**Maximum atomic spin moment and outward shift of the neighbours for a set of point defects in crystals that contain aluminium**

Calculations with PBEsol in GPAW provided the maximum atomic spin moment and outward shift of the neighbours of the 7 point defects in crystals that contain aluminium in the table.

| crystal | crystal structure | defect | max. spin moment of an atom (μB) | mean outward shift of neighbours (Å) |
|---|---|---|---|---|
| AlP | Imm2 | P vacancy, −1% biaxial strain in the (110) plane, cell of 31 atoms | 0.08 | -0.237 |
| Al2AsP | P-4m2 | As vacancy, cell of 31 atoms | 0.04 | -0.287 |
| Al3Tl3SbAs2P3 | P31m | Tl vacancy (next to 3 P and 1 Sb), cell of 35 atoms | 0.22 | -0.301 |
| KAlF4 | P4/mbm | Al vacancy, cell of 23 atoms | 0.62 | 0.116 |
| Al6AsP5 | P3m1 | Al vacancy (site 5 of 6), cell of 35 atoms | 0.17 | -0.141 |
| ScAl3O6 | R3 | Al vacancy (site 3 of 3), cell of 39 atoms | 0.26 | 0.183 |
| NbAlO4 | I-4m2 | Al-on-Nb antisite, cell of 30 atoms | 0.30 | -0.025 |

- The maximum atomic spin moment tends to increase with the outward shift of the neighbours: crystals whose outward shift of the neighbours is larger mostly have a larger maximum atomic spin moment.
- One deviation concerns the P vacancy in AlP and the Tl vacancy in Al3Tl3SbAs2P3: with -0.237 Å against -0.301 Å, the P vacancy in AlP has the larger outward shift of the neighbours, yet its maximum atomic spin moment, 0.08 μB, is smaller than the 0.22 μB of the Tl vacancy in Al3Tl3SbAs2P3.
- Averaged over the 4 crystals that contain phosphorus, the outward shift of the neighbours is -0.241 Å, while the other crystals give a mean of 0.091 Å.